For 12 crystals of four elements, the maximum zone-centre phonon frequency without LO shift, formation energy and mean nearest-neighbour distance come from calculations with MACE-MPA-0 in MACE. The table collects them. The formula alone gives the mean atomic mass. No calculation was needed for it.

```
crystal       structure  max. phonon at Γ, no LO shift (cm⁻¹)  formation energy (eV/atom)  mean atomic mass (u)  mean nearest-neighbour distance (Å)
Ca2Hf3PbO9       P4/mmm                                 850.1                       -3.17                  64.5                                 2.22
Co2Au4Pd3Sb3       P3m1                                 246.4                        0.11                 132.5                                 2.60
LuTaGe2O6         Fm-3m                                 871.5                       -2.11                  59.7                                 2.19
Sr3TiSnO7          I4mm                                 721.2                       -2.84                  45.1                                 2.14
Mg2CuCl2O2       I4/mmm                                 760.3                       -1.54                  30.7                                 2.24
ZrSiSnC            P3m1                                 692.0                        0.01                  62.5                                 2.31
CrFeSiGe           P2_1                                 356.9                       -0.19                  52.1                                 2.33
NbGeAsO6           P312                                 667.1                       -1.77                  37.4                                 1.95
TiAlWC              R3m                                 617.2                       -0.43                  67.7                                 2.27
LaGeNO2            Pmma                                 864.5                       -1.88                  51.5                                 2.07
ScGaBN3              Cm                                 797.5                       -0.81                  27.9                                 1.74
KLaRu2O6           Imm2                                 578.8                       -1.82                  47.6                                 2.10
```

The highest maximum zone-centre phonon frequency without LO shift belongs to LuTaGe2O6, at 871.5 cm⁻¹. The lowest belongs to Co2Au4Pd3Sb3, at 246.4 cm⁻¹. The maximum zone-centre phonon frequency without LO shift and the formation energy tend to move in opposite directions. A higher maximum zone-centre phonon frequency without LO shift usually comes with a lower formation energy. Compare ZrSiSnC with KLaRu2O6. The maximum zone-centre phonon frequency without LO shift is 692.0 cm⁻¹ for ZrSiSnC and 578.8 cm⁻¹ for KLaRu2O6. The formation energy is 0.01 eV/atom for ZrSiSnC and -1.82 eV/atom for KLaRu2O6, so it is higher for the crystal with the higher maximum zone-centre phonon frequency without LO shift. The mean maximum zone-centre phonon frequency without LO shift is 759.1 cm⁻¹ for the 7 crystals that contain oxygen, and 542.0 cm⁻¹ for the others.